## Calculated formation energy, mean nearest-neighbour distance and minimum direct gap of crystals that contain magnesium

The table lists the formation energy, mean nearest-neighbour distance and minimum direct gap of 8 crystals that contain magnesium, which I calculated with rev-vdW-DF2 in VASP. The mean atomic mass is taken from the formula and is not an output of the calculations. The calculations say nothing about whether each of these crystals can actually be made. Some are known only on paper.

| crystal | formation energy (eV/atom) | mean atomic mass (u) | mean nearest-neighbour distance (Å) | minimum direct gap (eV) |
|---|---|---|---|---|
| Ca2MgS3 (Immm) | -2.08 | 33.44 | 2.708 | 3.2 |
| MgZnSnO3 (P4mm) | -1.67 | 42.73 | 2.047 | 1.6 |
| Mg3CdS4 (P4mm) | -0.91 | 39.20 | 2.496 | 0.5 |
| Mg4SnTeSe4 (R3m) | -1.03 | 65.94 | 2.797 | 1.4 |
| MgGeO2 (Cmc2_1) | -1.91 | 32.23 | 1.943 | 2.4 |
| MgHf2GeO6 (R3) | -2.98 | 54.99 | 2.069 | 3.0 |
| MgGe3O4 (I4mm) | -1.53 | 38.27 | 2.018 | 2.1 |
| Mg2Sb2O5 (P-3m1) | -1.76 | 41.35 | 2.188 | 1.6 |

- The minimum direct gap ranges from 0.5 eV for Mg3CdS4 to 3.2 eV for Ca2MgS3.
- The formation energy and the minimum direct gap tend to run against each other: a higher formation energy mostly comes with a smaller minimum direct gap.
- One exception is MgGe3O4: its formation energy is higher than that of Mg2Sb2O5 (-1.53 eV/atom against -1.76 eV/atom), yet its minimum direct gap is larger (2.1 eV against 1.6 eV).
- Taking the 3 crystals that contain germanium separately, I get a mean minimum direct gap of 2.5 eV. The other crystals average 1.7 eV.